Using FLEUR and PBEsol, I worked out the density of states near the Fermi level and Fermi velocity of 15 crystals with the rock-salt structure. The results are gathered in the table. All structures were first relaxed with PBE, and the calculations start from those. The mean atomic mass is not a result of the calculations. I read it off the formula.

\begin{tabular}{lrrr}
\hline
crystal & mean atomic mass (u) & DOS within 0.2 eV of the Fermi level (states/eV per atom) & mean Fermi velocity (×10⁵ m/s) \\
\hline
TbSe & 119 & 5.407 & 0.57 \\
TbO & 87 & 3.227 & 0.81 \\
InP & 73 & 0.555 & 7.27 \\
AlAs & 51 & 0.421 & 7.46 \\
TbTe & 143 & 6.138 & 0.54 \\
FeN & 35 & 1.264 & 2.95 \\
WP & 107 & 1.052 & 5.46 \\
ZrC & 52 & 0.156 & 5.60 \\
YTe & 108 & 0.604 & 7.58 \\
GaAs & 72 & 0.577 & 9.40 \\
TbS & 95 & 4.807 & 0.62 \\
InAs & 95 & 0.606 & 8.29 \\
NbP & 62 & 0.741 & 6.76 \\
HfN & 96 & 0.309 & 10.83 \\
TiC & 30 & 0.152 & 5.62 \\
\hline
\end{tabular}

Crystals with a higher Fermi velocity mostly turn out to have a lower density of states near the Fermi level. InAs and ZrC break the pattern. With 8.29 ×10⁵ m/s, InAs has the higher Fermi velocity (against 5.60 ×10⁵ m/s for ZrC), while its density of states near the Fermi level of 0.606 states/eV per atom is higher than the 0.156 states/eV per atom of ZrC. The highest density of states near the Fermi level in the table belongs to TbTe, at 6.138 states/eV per atom, and the lowest to TiC, at 0.152 states/eV per atom.